Computed substitution energy, distance to the site's neighbours and change in volume per atom across point defects in crystals that contain silicon

We report here the substitution energy, distance to the site's neighbours and change in volume per atom of 10 point defects in crystals that contain silicon. Each value comes from a PBEsol calculation run in the unnamed code.

| crystal | crystal structure | defect | substitution energy (eV) | mean distance to neighbours (Å) | change in volume (%) |
|---|---|---|---|---|---|
| Ni2PtIrSi4 | Pm | Ag-doped, cell of 32 atoms | 1.90 | 2.6601 | 1.91 |
| Ti2NbSi2 | P4/mbm | Sc-doped, cell of 30 atoms | 0.44 | 2.6532 | 1.14 |
| Si3Ge | P3m1 | In-doped, cell of 64 atoms | 1.19 | 2.5190 | 0.85 |
| Cd2Si2As3P | C2 | S-doped, cell of 32 atoms | 0.40 | 2.4918 | 0.82 |
| NiSi2 | fluorite | Ag-doped, cell of 24 atoms | 0.81 | 2.4721 | 0.70 |
| VW2Si3Ge3 | Cm | As-doped, cell of 27 atoms | 0.55 | 2.6587 | 0.64 |
| Zn2Si2As3P | C2 | S-doped, cell of 32 atoms | 0.58 | 2.3876 | 0.26 |
| SiSn | Ama2 | Al-doped, cell of 32 atoms | -0.28 | 2.5257 | -0.10 |
| TiSi2 | Fddd | Mo-doped, cell of 36 atoms | 0.17 | 2.6579 | -0.47 |
| Si7Ge | Pm | P-doped, cell of 32 atoms | 0.24 | 2.3523 | -0.48 |

- The highest substitution energy in the table belongs to Ag-doped Ni2PtIrSi4, at 1.90 eV, and the lowest to Al-doped SiSn, at -0.28 eV.
- When the crystals are compared pairwise, the one with the higher substitution energy mostly has the larger change in volume per atom too.
- An exception is found in Ag-doped NiSi2 and Sc-doped Ti2NbSi2. The substitution energy is 0.81 eV for Ag-doped NiSi2 and 0.44 eV for Sc-doped Ti2NbSi2, so Ag-doped NiSi2 has the higher substitution energy, while its change in volume per atom, 0.70 %, is smaller than that of Sc-doped Ti2NbSi2, 1.14 %.